We start with a table of 7 crystals that contain lanthanum. Its columns show the volume per atom, Fermi velocity, density of states near the Fermi level and density, each calculated with VASP at the rev-vdW-DF2 level.

```
crystal           volume per atom (Å³)  mean Fermi velocity (×10⁵ m/s)  DOS within 0.2 eV of the Fermi level (states/eV per atom)  density (g/cm³)
LaCl (R-3m)                     32.118                            1.10                                                      1.710              4.5
LaCd (CsCl type)                29.645                            3.15                                                      1.348              7.0
LaIn (CsCl type)                30.304                            3.39                                                      0.602              7.0
ThLa (CsCl type)                33.099                            3.43                                                      2.166              9.3
LaZn (CsCl type)                25.952                            4.16                                                      1.049              6.5
LaAl (CsCl type)                27.116                            4.35                                                      0.413              5.1
LaS (rock salt)                 25.018                            6.83                                                      0.581              5.7
```

As a rule, crystals with a higher density of states near the Fermi level also have a larger volume per atom, though there are exceptions. Compared with LaIn, LaCd has the higher density of states near the Fermi level (1.348 states/eV per atom against 0.602 states/eV per atom), yet its volume per atom of 29.645 Å³ is smaller than the 30.304 Å³ of LaIn. The volume per atom ranges from 25.018 Å³ for LaS up to 33.099 Å³ for ThLa.